For 9 crystals of space group P4/mmm that contain oxygen, effective electron mass and band gap were computed with PW91, using VASP 6.6.1, and are collected below. Before these calculations, all crystal structures had been relaxed with PBE.

```
crystal      electron mass (mₑ)  band gap (eV)
BaCaSn2O6                 0.175           0.90
SrCaSn2O6                 0.194           1.22
CaSn2PbO6                 0.227           1.26
NaCa2Nb3O10               0.462           1.55
Ba2ZrTiO6                 0.634           2.16
NaCa2Ta3O10               0.428           2.24
LuYSc2O6                  0.544           2.50
LuYGa2O6                  0.505           2.87
SrCaZr2O6                 0.517           3.30
```

Looking down the effective electron mass column, the values run from 0.175 mₑ for BaCaSn2O6 to 0.634 mₑ for Ba2ZrTiO6. Set side by side, band gap and effective electron mass mostly move in the same direction, a larger band gap going with a larger effective electron mass. Not every pair follows the tendency. The band gap of LuYGa2O6 is larger than that of Ba2ZrTiO6 (2.87 eV versus 2.16 eV), while its effective electron mass of 0.505 mₑ is smaller than the 0.634 mₑ of Ba2ZrTiO6.